## A table of substitution energy and distance to the site's neighbours for indium-doped crystals

Below are 9 indium-doped crystals with their substitution energy and distance to the site's neighbours, calculated with PET-MAD-S 1.6 using UPET.

```
crystal	crystal structure	defect	substitution energy (eV)	mean distance to neighbours (Å)
Ge5C	I-4m2	In-doped, cell of 30 atoms	-2.62	2.6274
Mg2Ag	I4/mmm	In-doped, cell of 27 atoms	-0.10	3.1715
Ga3AlAs4	Pmm2	In-doped, cell of 32 atoms	0.25	2.6021
Si3GeSn	R3m	In-doped, cell of 30 atoms	0.31	2.5461
Al2Ga3As2P3	R3m	In-doped, cell of 30 atoms	0.41	2.5758
NiSi	P2_13	In-doped, cell of 32 atoms	0.62	2.6038
Al8Mo3	C2/m	In-doped, cell of 33 atoms	1.21	2.8208
Y3Pt4	R-3	In-doped, cell of 28 atoms	2.10	2.9783
HfSn3O8	P2/m	In-doped, cell of 24 atoms	2.15	2.1442
```

By distance to the site's neighbours, In-doped Mg2Ag comes out on top with 3.1715 Å and In-doped HfSn3O8 at the bottom with 2.1442 Å. Sorting by substitution energy leaves the distance to the site's neighbours scattered without a visible pattern. Each defect is neutral, and any atom that is added or removed comes from or goes to the pure element.